For 13 crystals that contain indium, the mean nearest-neighbour distance and density were calculated with AM05, using Quantum ESPRESSO. The results are given in the following table. The mean atomic mass required no calculation of the crystal and was obtained from the formula alone.

```
crystal      structure  mean atomic mass (u)  mean nearest-neighbour distance (Å)  density (g/cm³)
InBi       zinc blende                   162                               2.9218             7.00
Li2InPb        Heusler                    84                               2.9683             6.93
InN        zinc blende                    64                               2.1590             6.90
InN           wurtzite                    64                               2.1608             6.87
YInN2             P3m1                    58                               2.1846             5.81
In2CdTe4           I-4                   122                               2.8138             5.69
In2PN             P3m1                    69                               2.2658             5.65
Li2InSn        Heusler                    62                               2.9138             5.39
In2AsP            P3m1                    84                               2.5758             5.18
In2BP3           I-4m2                    56                               2.3071             4.57
GaInP2           P-4m2                    62                               2.4197             4.51
AlGaIn2S6        P-6m2                    52                               2.4340             4.15
Al2InP3           P3m1                    44                               2.3957             3.27
```

In most cases, a higher density was accompanied by a higher mean atomic mass. This did not hold for YInN2 and In2AsP. The density of YInN2, 5.81 g/cm³, exceeded that of In2AsP, 5.18 g/cm³, but the mean atomic mass of YInN2 was lower, at 58 u against 84 u. In2AsP was less dense than YInN2 even though its atoms were heavier. The explanation was the volume per atom, which was 26.90 Å³ for In2AsP compared with 16.57 Å³ for YInN2. Although the density of InBi, 7.00 g/cm³, was close to that of InN (zinc blende), 6.90 g/cm³, their mean atomic mass differed markedly, at 162 u and 64 u. The density was highest for InBi, at 7.00 g/cm³, and lowest for Al2InP3, at 3.27 g/cm³. Averaged over the 5 crystals that contain phosphorus, the density was 4.64 g/cm³, compared with 6.09 g/cm³ for the remaining crystals.